Here we summarize LDA calculations in VASP 6.6.1 of the density and volume per atom for 16 crystals that contain nitrogen. Note that the mean atomic mass comes from the formula alone, not from the calculations.

```
crystal            mean atomic mass (u)  density (g/cm³)  volume per atom (Å³)
TaN (zinc blende)                 97.48            12.54                  12.9
TaN (P-62m)                       97.48            14.66                  11.0
Ta4N5 (I4/m)                      88.20            13.49                  10.9
Zr2SbN (P4/mmm)                   79.55             7.18                  18.4
Zr2N (rutile)                     65.48             7.04                  15.4
ZrBrN (Pmmn)                      61.71             5.01                  20.4
ZrN (rock salt)                   52.62             7.53                  11.6
Zn3N2 (Ia-3)                      44.83             6.74                  11.0
MoN2 (P4/mbm)                     41.32             8.34                   8.2
Al3InN4 (Cm)                      31.47             4.59                  11.4
GaAlN2 (P3m1)                     31.18             4.85                  10.7
Si3N4 (I-43d)                     20.04             3.53                   9.4
Si3N4 (Fd-3m)                     20.04             4.09                   8.1
Si3N4 (P6_3/m)                    20.04             3.24                  10.3
C3N4 (R3m)                        13.15             2.57                   8.5
BN (Fmm2)                         12.41             2.37                   8.7
```

If you sort the crystals by mean atomic mass, the volume per atom mostly increases along with it, though a few crystals break the pattern. One exception is TaN (P-62m), with a mean atomic mass of 97.48 u and a volume per atom of 11.0 Å³, compared with ZrBrN, with a mean atomic mass of 61.71 u and a volume per atom of 20.4 Å³. Its mean atomic mass is higher, but its volume per atom is smaller. A second exception is Ta4N5 against ZrN: Ta4N5 has the higher mean atomic mass (88.20 u against 52.62 u), yet its volume per atom of 10.9 Å³ is smaller than the 11.6 Å³ of ZrN. Averaged over the 4 crystals that contain zirconium, the volume per atom is 16.4 Å³. For the rest of the table it is 10.1 Å³. In this table, ZrBrN has the largest volume per atom, at 20.4 Å³, and Si3N4 (Fd-3m) the smallest, at 8.1 Å³.